# Distance to the site's neighbours, maximum gap near the Fermi level and substitution energy for a set of aluminium-doped crystals that contain sulfur

We computed the distance to the site's neighbours, maximum gap near the Fermi level and substitution energy of 17 aluminium-doped crystals that contain sulfur with PBEsol in VASP. The values are listed below.

```
crystal      crystal structure                                                                defect  mean distance to neighbours (Å)  max. gap near the Fermi level (eV)  substitution energy (eV)
Zn2TeS                     R3m                                            Al-doped, cell of 28 atoms                            2.442                                 0.2                     0.715
Zn5HgSe3S3                P3m1                                            Al-doped, cell of 36 atoms                            2.420                                 0.6                     0.717
Zn6TeSeS4                   R3                                            Al-doped, cell of 24 atoms                            2.386                                 1.3                     1.012
MgZn5Se3S3                P3m1                                            Al-doped, cell of 36 atoms                            2.386                                 1.3                     1.004
Mg2Zn4Se3S3               P3m1                                            Al-doped, cell of 36 atoms                            2.354                                 1.4                     0.823
Cd3HgSeS3                  R3m                                            Al-doped, cell of 32 atoms                            2.345                                 0.4                    -1.187
Cd5HgS6                     Pm                                            Al-doped, cell of 24 atoms                            2.303                                 0.7                    -0.377
Zn5SeS4                     Cm                                            Al-doped, cell of 30 atoms                            2.298                                 1.7                     1.119
MgZn2CdS4                 P3m1                                            Al-doped, cell of 32 atoms                            2.291                                 1.9                     0.167
ZnS                        R3m                                            Al-doped, cell of 30 atoms                            2.288                                 2.0                     1.139
MgHgS2                     R3m  Al-doped, +1.5% biaxial strain in the (0001) plane, cell of 28 atoms                            2.285                                 0.8                    -1.474
Zn2CdS3                   P3m1                                            Al-doped, cell of 24 atoms                            2.285                                 1.7                     0.098
ZnGa2S4                    I-4                                            Al-doped, cell of 35 atoms                            2.280                                 2.3                     0.919
GeCS4                      I-4                                            Al-doped, cell of 30 atoms                            2.279                                 1.6                    -0.647
Zn3P2S8                  P-4n2                                            Al-doped, cell of 26 atoms                            2.276                                 1.9                     0.846
SnS2                     I-42d                                            Al-doped, cell of 30 atoms                            2.260                                 1.7                    -0.488
Li2GePbS4                I-42m                                            Al-doped, cell of 32 atoms                            2.245                                 2.1                    -0.466
```

Looking down the table, one sees that the distance to the site's neighbours mostly runs opposite to the maximum gap near the Fermi level: crystals with a larger maximum gap near the Fermi level usually have a smaller distance to the site's neighbours. A comparison of Al-doped MgZn2CdS4 with Al-doped GeCS4 runs against this tendency: Al-doped MgZn2CdS4 has a larger maximum gap near the Fermi level (1.9 eV against 1.6 eV), and yet its distance to the site's neighbours, 2.291 Å, is larger than the 2.279 Å of Al-doped GeCS4. The maximum gap near the Fermi level is largest for Al-doped ZnGa2S4 (2.3 eV) and smallest for Al-doped Zn2TeS (0.2 eV). The mean maximum gap near the Fermi level is 0.6 eV for the 4 crystals that contain mercury and 1.6 eV for all other entries. All defects are treated as neutral. Their energies are given for atoms exchanged with the pure elements.